Each row of the table is one of 10 crystals that contain iron, and the columns give its net spin moment per atom, degree of spin polarisation near the Fermi level and density of states near the Fermi level. The numbers were calculated in VASP with r2SCAN. All crystal structures were first relaxed with PBEsol, and the calculations were then done on those structures.

```
crystal             net moment per atom (μB)  degree of spin polarisation (%)  DOS within 0.2 eV of the Fermi level (states/eV per atom)
Mn2Fe3 (C2/m)                            1.8                               57                                                       0.96
Fe3Pt (Cu3Au type)                       2.3                               74                                                       0.96
Fe5Co3Ni2 (Cmmm)                         2.0                               72                                                       0.87
Fe3Pt2Re3 (Amm2)                         0.8                                7                                                       0.79
FeNi2Pd2Pt (C2)                          1.0                               63                                                       0.76
Fe3Co3Pt2 (Pmmm)                         1.9                               61                                                       0.69
FePd6Sb (P4/mmm)                         0.6                               46                                                       0.53
FeBiBr (Pmn2_1)                          0.8                               10                                                       0.51
FeGePb (Ima2)                            0.7                                6                                                       0.48
InFe2Co4Si (R-3m)                        1.4                               88                                                       0.16
```

As a rule, the net spin moment per atom is larger where the degree of spin polarisation near the Fermi level is higher. This is a tendency, not a strict law. FeNi2Pd2Pt and Mn2Fe3 go against this tendency. FeNi2Pd2Pt has the higher degree of spin polarisation near the Fermi level of the two (63 % against 57 %), yet its net spin moment per atom (1.0 μB) is smaller than that of Mn2Fe3 (1.8 μB). A further exception is FePd6Sb. Its degree of spin polarisation near the Fermi level is higher than that of Fe3Pt2Re3 (46 % against 7 %), but its net spin moment per atom is smaller (0.6 μB against 0.8 μB).